The table below lists the work function and density of states near the Fermi level of 9 films that contain phosphorus, all calculated with PBEsol in GPAW 26.7.0.

| crystal | crystal structure | film | work function (eV) | DOS within 0.2 eV of the Fermi level (states/eV per atom) |
|---|---|---|---|---|
| RuP(100) | Pnma | 5.5 Å | 5.057 | 1.10 |
| Co2W2BP(010) | Pmn2_1 | 5.8 Å | 5.005 | 1.05 |
| Co2PBr(11-20) | P-6m2 | 6.4 Å | 4.992 | 0.93 |
| WP(11-20) | – | 10 Å, P at the surface | 4.797 | 0.72 |
| TaNbP2(11-20) | P-6m2 | 6.6 Å | 4.195 | 0.59 |
| Mo3P2C(10-10) | R32 | 9.4 Å | 4.439 | 0.54 |
| CaNi2P2(100) | I4/mmm | 3.9 Å | 3.740 | 0.30 |
| Lu2BiP(11-20) | R-3m | 8.0 Å | 4.013 | 0.30 |
| SnP3(10-11) | R-3m | 5.4 Å | 4.098 | 0.27 |

The work function ranges from 3.740 eV for CaNi2P2(100) up to 5.057 eV for RuP(100). If we order the crystals by work function, the density of states near the Fermi level mostly increases along the list, so a larger work function tends to come with a higher density of states near the Fermi level. A case that runs against it is SnP3(10-11), whose work function of 4.098 eV exceeds the 3.740 eV of CaNi2P2(100), while its density of states near the Fermi level of 0.27 states/eV per atom is lower than the value for CaNi2P2(100), 0.30 states/eV per atom.